For 9 crystals of two elements, the table shows the net spin moment per atom and density of states near the Fermi level. These were obtained from LDA calculations in GPAW. The crystal structures had been relaxed with PBE before these calculations. The column with the mean atomic mass is not a computed result. It is derived from the formula.

| crystal | net moment per atom (μB) | DOS within 0.2 eV of the Fermi level (states/eV per atom) | mean atomic mass (u) |
|---|---|---|---|
| FeCo7 (Pmm2) | 1.661 | 1.036 | 58.55 |
| Co3Ir (Pmm2) | 1.182 | 1.239 | 92.25 |
| V2Te3 (R-3) | 0.757 | 1.196 | 96.94 |
| FeGe (P6/mmm) | 0.630 | 0.864 | 64.24 |
| FeGe (P2_13) | 0.503 | 0.911 | 64.24 |
| CuRh2 (I4/mcm) | 0.437 | 1.764 | 89.79 |
| Ru2Ge3 (I4/mmm) | 0.148 | 0.912 | 84.01 |
| MnSb (NiAs type) | 0.000 | 1.184 | 88.35 |
| V3Ga (Pm-3n) | 0.000 | 1.942 | 55.64 |

V2Te3 and MnSb have nearly the same density of states near the Fermi level, 1.196 states/eV per atom and 1.184 states/eV per atom. Their net spin moment per atom differs clearly, 0.757 μB against 0.000 μB. The data give no clear trend between the density of states near the Fermi level and the net spin moment per atom.